Computed values of electron affinity, band gap and ionisation energy: films that contain cadmium

Calculations with LDA in GPAW 26.7.0 gave the electron affinity, band gap and ionisation energy shown here for 14 films that contain cadmium. The calculations used structures previously relaxed with r2SCAN.

\begin{tabular}{lrrrrr}
\hline
crystal & crystal structure & film & electron affinity (eV) & band gap (eV) & ionisation energy (eV) \\
\hline
CdSiTeC(11-20) & R3m & 7.8 Å & 4.67 & 0.672 & 5.34 \\
CdSb(001) & Pbca & 8.5 Å & 4.00 & 0.750 & 4.75 \\
Cd2HgTe2Se(11-20) & P3m1 & 6.8 Å & 4.43 & 1.031 & 5.46 \\
CdPbTeS(11-20) & R3m & 8.4 Å & 4.04 & 1.088 & 5.12 \\
CdHg4S5(100) & Imm2 & 4.2 Å & 4.42 & 1.407 & 5.82 \\
Cd2TeSe(100) & Pmn2\_1 & 8.9 Å & 4.39 & 1.408 & 5.79 \\
BeCdHgSe3(11-20) & P3m1 & 6.1 Å & 4.49 & 1.411 & 5.90 \\
CdHgS2(100) & Pca2\_1 & 3.6 Å & 4.33 & 1.442 & 5.77 \\
ZnCdTe2(11-20) & P3m1 & 8.8 Å & 3.97 & 1.631 & 5.60 \\
CdS(11-20) & wurtzite & 8.3 Å & 4.64 & 1.685 & 6.32 \\
CdSeO4(100) & Pmn2\_1 & 13.1 Å & 6.14 & 2.025 & 8.16 \\
MgCd2Te2Se(11-20) & P3m1 & 4.5 Å & 3.71 & 2.183 & 5.89 \\
CdCl2(001) & Pnnm & 5.8 Å & 5.23 & 2.280 & 7.51 \\
MgZn2CdS4(010) & Cm & 5.9 Å & 4.00 & 2.416 & 6.42 \\
\hline
\end{tabular}

CdSiTeC(11-20) has the smallest band gap in the table, at 0.672 eV. The largest band gap, 2.416 eV, is found for MgZn2CdS4(010). The table shows a tendency for the band gap to be larger in crystals whose ionisation energy is higher. An exception is CdHg4S5(100): its ionisation energy is higher than that of ZnCdTe2(11-20) (5.82 eV against 5.60 eV), but its band gap is smaller (1.407 eV against 1.631 eV). For CdHg4S5(100) and MgCd2Te2Se(11-20), the ionisation energy is 5.82 eV and 5.89 eV respectively, nearly the same, whereas the band gap is 1.407 eV and 2.183 eV.